Effective electron mass, effective hole mass, density and formation energy for a set of crystals that contain sulfur

We report the effective electron mass, effective hole mass, density and formation energy of 18 crystals that contain sulfur. The values were obtained from r2SCAN+D3(BJ)-ATM calculations in the unnamed plane-wave code.

```
crystal                electron mass (mₑ)  hole mass (mₑ)  density (g/cm³)  formation energy (eV/atom)
In2Cu2SeS3 (C2)                     0.069           0.263            5.079                     -0.6526
Ga2Tl2Se3S (P3m1)                   0.091           0.187            6.278                     -0.4318
Ga4Cu2P2Se3S (C2)                   0.123           0.296            4.978                     -0.5723
GaCuSeS (Cc)                        0.130           0.341            5.098                     -0.6629
Ga2CuPSeS (C222_1)                  0.144           0.345            4.784                     -0.6049
Zn8Te2Se3S3 (P3m1)                  0.162           0.340            5.097                     -0.7846
Ga3In5Te2Se2S4 (P3m1)               0.179           0.337            4.973                     -0.6109
MgZn4S5 (Imm2)                      0.213           0.459            3.716                     -1.1597
Mg2Zn2CdS5 (Imm2)                   0.237           0.675            3.471                     -1.2541
Li2In2SeS3 (C2)                     0.300           0.614            3.737                     -1.1546
Bi4S3O3 (C2)                        0.323           0.719            7.505                     -0.7959
ZrPtSe2S2 (P2/m)                    0.417           0.590            6.221                     -1.0270
Zr2SO3 (Pmn2_1)                     0.513           1.247            6.067                     -3.0751
P4S3O3 (C2)                         0.672           1.154            2.368                     -0.8256
LiNbS3 (R3c)                        0.724           0.808            3.400                     -1.1768
NaY2CuS4 (Cmcm)                     0.743           0.744            3.832                     -1.9568
V2Pd3S8 (P-3m1)                     0.854           1.134            3.857                     -0.7369
H4C9SN2 (C2/m)                      1.778           2.353            1.677                      0.0764
```

The effective electron mass is largest for H4C9SN2 and smallest for In2Cu2SeS3. A larger effective electron mass generally goes with a larger effective hole mass, although not in every case. The tendency does not hold for NaY2CuS4 and Zr2SO3. Although NaY2CuS4 has a larger effective electron mass, 0.743 mₑ compared with 0.513 mₑ, its effective hole mass of 0.744 mₑ is smaller than the 1.247 mₑ of Zr2SO3. Averaged over the 9 crystals that contain selenium, the effective electron mass is 0.179 mₑ, against 0.673 mₑ for the rest.